The following table holds the mean nearest-neighbour distance and surface energy of 17 films with (101) faces. Each value was obtained from a MACE-MPA-0 calculation in MACE.

| crystal | crystal structure | film | mean nearest-neighbour distance (Å) | surface energy (J/m²) |
|---|---|---|---|---|
| TlNi2S2(101) | I4/mmm | 7.1 Å | 2.35 | 0.12 |
| Bi2SO2(101) | I4/mmm | 10.9 Å | 2.34 | 0.33 |
| CrSb2(101) | I4/mcm | 6.5 Å | 2.74 | 0.48 |
| NiIrSn4(101) | P4/mmm | 14.5 Å | 2.71 | 0.64 |
| AgAu(101) | P4/mmm | 7.2 Å | 2.93 | 0.67 |
| RbFe2As2(101) | I4/mmm | 10.7 Å | 2.54 | 0.73 |
| Ba2YCu3O6(101) | P4/mmm | 7.4 Å | 2.03 | 0.78 |
| CoSn2(101) | I4/mcm | 8.3 Å | 2.62 | 0.79 |
| Gd2SeO2(101) | I4/mmm | 10.9 Å | 2.37 | 0.91 |
| SrCo2As2(101) | I4/mmm | 7.4 Å | 2.47 | 0.94 |
| NiRuSi4(101) | P4/mmm | 6.4 Å | 2.33 | 1.12 |
| LaMn2Ge2(101) | I4/mmm | 11.4 Å | 2.56 | 1.22 |
| Ti2Ag(101) | I4/mmm | 11.4 Å | 2.77 | 1.66 |
| FePt(101) | P4/mmm | 4.4 Å | 2.58 | 1.66 |
| Sc3AuRu2(101) | P4/mmm | 12.3 Å | 2.71 | 1.89 |
| Ni2B(101) | I4/mcm | 4.9 Å | 2.04 | 2.59 |
| Ta2Co(101) | I4/mcm | 3.8 Å | 2.48 | 2.68 |

The surface energy ranges from 0.12 J/m² for TlNi2S2(101) to 2.68 J/m² for Ta2Co(101). The surface energy does not follow the mean nearest-neighbour distance in any evident way. Ba2YCu3O6(101) and Ni2B(101) have nearly the same mean nearest-neighbour distance, 2.03 Å and 2.04 Å. Their surface energies differ clearly, at 0.78 J/m² and 2.59 J/m².